Calculated electron affinity, effective hole mass, effective electron mass and minimum direct gap of sheets that contain sulfur

Using VASP and PBE+D3(BJ), we obtained the electron affinity, effective hole mass, effective electron mass and minimum direct gap of 8 sheets that contain sulfur, listed in the table that follows.

| crystal | form | electron affinity (eV) | hole mass (mₑ) | electron mass (mₑ) | minimum direct gap (eV) |
|---|---|---|---|---|---|
| WS2 | single layer | 3.725 | 0.4 | 0.3 | 1.93 |
| Hf4TiS10 | 2 layers | 5.576 | 0.2 | 0.6 | 0.60 |
| MgAl2S4 | single layer | 3.175 | 0.7 | 0.3 | 2.30 |
| Hf2SeS3 | single layer | 5.111 | 0.2 | 0.4 | 0.90 |
| MoS2 | single layer | 4.104 | 0.6 | 0.5 | 1.79 |
| Mo3Se2S4 | single layer | 3.934 | 0.6 | 0.5 | 1.69 |
| Hf2TiS6 | single layer | 5.561 | 0.2 | 0.5 | 0.58 |
| PtS2 | 2 layers | 4.707 | 0.5 | 0.4 | 1.23 |

Of all the entries, MgAl2S4 reaches the largest minimum direct gap (2.30 eV), while Hf2TiS6 has the smallest minimum direct gap (0.58 eV). Broadly, where the minimum direct gap is larger, the electron affinity is smaller. One departure concerns Hf4TiS10 and Hf2TiS6. With 0.60 eV, Hf4TiS10 has a larger minimum direct gap than Hf2TiS6 with 0.58 eV, but its electron affinity is larger: 5.576 eV compared with 5.561 eV. Averaged over the 3 crystals that contain hafnium, the minimum direct gap is 0.69 eV. For the remaining crystals it is 1.79 eV.